This table contains 8 crystals that contain iron. Their volume per atom, elastic constant C11 and Young's modulus were not taken from experiment but calculated with rigid-ion Morse in LAMMPS.

```
crystal,structure,volume per atom (Å³),C11 (GPa),Young's modulus (GPa)
AlFeO3,R32,8.88,437.03,326
Cr3FeO6,R3,9.74,390.87,296
ScFeO3,R32,10.74,360.63,268
Zr2FeCuO6,R3,11.36,291.24,189
BaZrFe2O6,R3,12.34,285.98,179
BaFe2SnO6,R3,12.21,279.11,177
BaTiFe2O6,R3,11.87,277.19,174
CaZnFe4O8,R3m,10.90,278.21,169
```

The largest volume per atom in the table is found for BaZrFe2O6 (12.34 Å³), the smallest for AlFeO3 (8.88 Å³). For most crystals in the table, a larger volume per atom is accompanied by a lower elastic constant C11.

One deviation is found for BaZrFe2O6 and BaTiFe2O6. The volume per atom is 12.34 Å³ for BaZrFe2O6 and 11.87 Å³ for BaTiFe2O6, while the elastic constant C11 is 285.98 GPa and 277.19 GPa, so the elastic constant C11 of BaZrFe2O6 is higher despite its larger volume per atom. Of the crystals listed, 3 contain barium. Their mean volume per atom is 12.14 Å³, against 10.32 Å³ for the remaining entries.